**Point defects in crystals that contain silver: change in volume per atom and distance to the site's neighbours**

This table covers 13 point defects in crystals that contain silver. For each, it gives the change in volume per atom and distance to the site's neighbours. We calculated them with LDA in GPAW.

```
crystal,crystal structure,defect,change in volume (%),mean distance to neighbours (Å)
AgPt3,Cu3Au type,16.7% Ga,-0.543,2.76
AgAu2Sn,P-6m2,"Bi-doped, cell of 32 atoms",0.584,2.86
Ag3Sn,P-6m2,11.1% Bi,1.289,3.04
AlAg,WC type,"12.5% Si, −0.8% biaxial strain in the (0001) plane",-0.152,2.81
AlAgS2,P3m1,12.5% Te,5.941,2.60
Li2AgSn,Heusler,"Pb-doped, cell of 32 atoms",0.775,2.76
Ba2AgAuBi2,P-6m2,"Pb-doped, cell of 24 atoms",2.361,3.01
Ag,fcc,"Pt-doped, cell of 27 atoms",-0.440,2.81
AgAuF4,I4/mcm,"Zn-doped, cell of 24 atoms",-4.389,2.16
AgPt,R-3m,25% Li,-2.848,2.75
Zr3Ag3Sn2,P4mm,25% Al,-1.773,2.93
Mn2AlAg,P4/mmm,25% Cu,0.296,2.66
AgGaS2,I-42d,"Na-doped, cell of 32 atoms",0.965,2.57
```

- In this table, the distance to the site's neighbours of Ag3Sn with 11.1% Bi is the largest, at 3.04 Å. That of Zn-doped AgAuF4 is the smallest, at 2.16 Å.
- There is no clear trend between the distance to the site's neighbours and the change in volume per atom among these crystals.
- We can split the table in two. The 4 crystals that contain tin average 2.90 Å in distance to the site's neighbours. The others average 2.68 Å.
- With 2.60 Å and 2.57 Å, AlAgS2 with 12.5% Te and Na-doped AgGaS2 hardly differ in distance to the site's neighbours. In change in volume per atom they clearly do, with 5.941 % and 0.965 %.